For 11 point defects in crystals that contain gallium, the defect formation energy and maximum shift of a host atom given in the table were obtained from SevenNet-l3i5 calculations performed with SevenNet.

| crystal | crystal structure | defect | defect formation energy (eV) | max. shift of a host atom (Å) |
|---|---|---|---|---|
| AlGa2Sb2As | Cm | Al interstitial, cell of 37 atoms | 1.05 | 2.600 |
| GaAlN2 | P3m1 | Ga vacancy (site 3 of 3), cell of 47 atoms | 6.99 | 0.211 |
| GaInO3 | P6_3/mmc | In-on-Ga antisite, cell of 30 atoms | 1.08 | 0.152 |
| Al3GaO6 | R3 | H interstitial, cell of 41 atoms | 2.15 | 0.213 |
| Ga2AsP | Cm | P vacancy (site 1 of 2), cell of 31 atoms | 2.72 | 0.169 |
| Al5GaN6 | Cm | Al interstitial, cell of 37 atoms | 7.39 | 1.069 |
| Al3Ga2Sb4As | R3m | Ga interstitial, cell of 31 atoms | 1.31 | 0.096 |
| Ga4As3P | P-43m | As-on-P antisite, cell of 32 atoms | 0.14 | 0.088 |
| Ti4AlGaC2 | P-6m2 | Ti-on-Al antisite, cell of 32 atoms | 0.89 | 0.027 |
| AlGaInAs3 | P3m1 | Al-on-In antisite, cell of 24 atoms | −0.69 | 0.164 |
| Sc5GaN6 | P-3m1 | F interstitial, cell of 49 atoms | −1.02 | 2.309 |

In this set of crystals, knowing the defect formation energy gives little indication of the maximum shift of a host atom. The maximum shift of a host atom ranges from 0.027 Å for the Ti-on-Al antisite in Ti4AlGaC2 to 2.600 Å for the Al interstitial in AlGa2Sb2As.